**Band gaps across crystals that contain fluorine**

For 10 crystals that contain fluorine, band gaps were calculated with WC in GPAW 26.7.0 and are tabulated below. Geometries come from an earlier relaxation with PBE. Mean atomic masses derive from the chemical formulas, not from the calculations.

| crystal | structure | band gap (eV) | mean atomic mass (u) |
|---|---|---|---|
| KAuF4 | I4/mcm | 2.4 | 52.01 |
| NaLiBi2F12 | R-3m | 2.6 | 42.24 |
| KInF4 | I4/mcm | 3.2 | 38.32 |
| SnF2 | P4_12_12 | 3.2 | 52.24 |
| KGaF4 | I4/mcm | 4.6 | 30.80 |
| NaLiAs2F12 | R-3m | 4.8 | 25.48 |
| K2NaScF6 | P4/mmm | 4.9 | 26.01 |
| RbKGeF6 | P3m1 | 5.8 | 34.58 |
| CaMgF4 | P4/mmm | 6.1 | 23.40 |
| MgF2 | rutile | 6.8 | 20.77 |

The band gap is largest for MgF2, at 6.8 eV, and smallest for KAuF4, at 2.4 eV. Band gap and mean atomic mass tend to move in opposite directions across the table. One departure: RbKGeF6 exceeds NaLiAs2F12 in band gap (5.8 eV against 4.8 eV), while its mean atomic mass of 34.58 u is higher than the 25.48 u of NaLiAs2F12.